**Point defects in crystals that contain germanium: density of states near the Fermi level and change in volume per atom**

20 point defects in crystals that contain germanium with their density of states near the Fermi level and change in volume per atom, calculated with r2SCAN in the unnamed plane-wave code.

| crystal | crystal structure | defect | DOS within 0.4 eV of the Fermi level (states/eV per atom) | change in volume (%) |
|---|---|---|---|---|
| Si3Ge3Sn2C2 | Cm | In-doped, cell of 30 atoms | 0.09 | -0.33 |
| Si2Ge9C | P3m1 | P-doped, cell of 36 atoms | 0.14 | -0.02 |
| Si5Ge5Pb2 | P3m1 | Sb-doped, cell of 36 atoms | 0.14 | 0.05 |
| WMoSi2Ge2 | Cmmm | Sb-doped, cell of 36 atoms | 0.16 | 1.52 |
| Ge | R-3 | As-doped, cell of 32 atoms | 0.16 | 0.80 |
| Si4GeSn3 | P2 | 25% Bi | 0.17 | 10.54 |
| SiGeSn | P3m1 | 25% B | 0.19 | -5.55 |
| Ge3C | P2/m | 25% P | 0.19 | 6.55 |
| YGe3 | Cmcm | Hf-doped, cell of 32 atoms | 0.29 | -1.95 |
| NiGe | Pnma | Al-doped, cell of 32 atoms | 0.30 | -0.27 |
| Ni3PtSi2Ge2 | Amm2 | 12.5% Sb | 0.31 | 2.02 |
| BaAg2Ge2 | I4/mmm | 25% Ga | 0.37 | 0.32 |
| ZrTiSiGe | Pm | 25% Al | 0.40 | 1.39 |
| FeGe2 | I4/mcm | Sb-doped, cell of 24 atoms | 0.41 | 2.60 |
| NiPtGe | Pmmn | 8.33% Cu | 0.42 | 0.43 |
| Hf5Ge3 | P6_3/mcm | Ti-doped, cell of 32 atoms | 0.48 | -0.55 |
| Zr5Ge3 | P6_3/mcm | 5% Ta | 0.53 | -0.90 |
| WGe | P2_13 | 12.5% P | 0.54 | -0.98 |
| Ni2Ge | P6_3/mmc | Pd-doped, cell of 36 atoms | 0.56 | 1.49 |
| Sc5Ge3 | P6_3/mcm | Al-doped, cell of 32 atoms | 0.59 | 0.76 |

Al-doped Sc5Ge3 has the highest density of states near the Fermi level (0.59 states/eV per atom), and In-doped Si3Ge3Sn2C2 has the lowest density of states near the Fermi level (0.09 states/eV per atom). Between change in volume per atom and density of states near the Fermi level there is no clear trend in these data. 3 crystals contain carbon. Their mean density of states near the Fermi level is 0.14 states/eV per atom, that of the others 0.35 states/eV per atom.